### The band gap, surface energy and mean nearest-neighbour distance of films that contain fluorine

For 13 films that contain fluorine I calculated the band gap, surface energy and mean nearest-neighbour distance with PBEsol, using Quantum ESPRESSO, and the following table sets out the results.

| crystal | crystal structure | film | band gap (eV) | surface energy (J/m²) | mean nearest-neighbour distance (Å) |
|---|---|---|---|---|---|
| KF(001) | rock salt | 21.3 Å | 5.32 | 0.19 | 2.6358 |
| PbF2(010) | Pnma | 3.9 Å | 4.52 | 0.22 | 2.3109 |
| CsF(110) | rock salt | 12.6 Å | 4.49 | 0.26 | 2.8398 |
| NaZnF3(001) | Pnma | 8.1 Å | 3.72 | 0.50 | 2.0440 |
| MnF2(001) | rutile | 9.9 Å | 1.37 | 0.58 | 2.0224 |
| Li4NF(001) | I4_1/a | 9.8 Å | 1.01 | 0.79 | 1.8967 |
| Sc3C2F(11-20) | P-3m1 | 6.6 Å | 0.73 | 2.09 | 2.1149 |
| InCuF4(100) | C2/m | 3.4 Å | 0.00 | 0.84 | 2.0107 |
| Ba2Mn2Se2OF2(100) | I4/mmm | 6.4 Å | 0.00 | 0.71 | 2.3625 |
| Li2CrF6(100) | P4_2/mnm | 4.6 Å | 0.00 | 0.84 | 1.7498 |
| CrF2(010) | P2_1/c | 6.9 Å | 0.00 | 0.89 | 1.9575 |
| VF2(001) | rutile | 4.9 Å | 0.00 | 1.11 | 1.9869 |
| PdF2(100) | P4_2/mnm | 9.6 Å | 0.00 | 0.47 | 2.0845 |

Where the band gap is larger, the surface energy is mostly lower. I would point to Li4NF(001) and PdF2(100) as a case that goes against this. Although Li4NF(001) has the larger band gap (1.01 eV, compared with 0.00 eV), its surface energy (0.79 J/m²) is higher than that of PdF2(100) (0.47 J/m²).